# Calculated values of minimum direct gaps for crystals of space group Cm

In the table that follows, 6 crystals of space group Cm are listed together with their minimum direct gaps. These values were not measured but calculated, with optB88-vdW in SIESTA. The calculations started from structures that had already been relaxed with r2SCAN+D3(BJ). No calculation was needed for the mean atomic mass, which was obtained from the formula of each crystal.

| crystal | minimum direct gap (eV) | mean atomic mass (u) |
|---|---|---|
| WMoS4 | 1.437 | 68 |
| WMoSe3S | 1.432 | 91 |
| Pt2Sn2SeS7 | 1.383 | 78 |
| Ga8Se5S3 | 1.209 | 66 |
| Nb2SeS3Br4 | 1.204 | 68 |
| In3Se2S | 0.515 | 89 |

The largest minimum direct gap in the table was that of WMoS4, 1.437 eV, and the smallest was that of In3Se2S, 0.515 eV. The minimum direct gap and the mean atomic mass did not show any clear connection here. Although WMoS4 and WMoSe3S hardly differed in minimum direct gap (1.437 eV against 1.432 eV), they differed clearly in mean atomic mass, which was 68 u for WMoS4 and 91 u for WMoSe3S.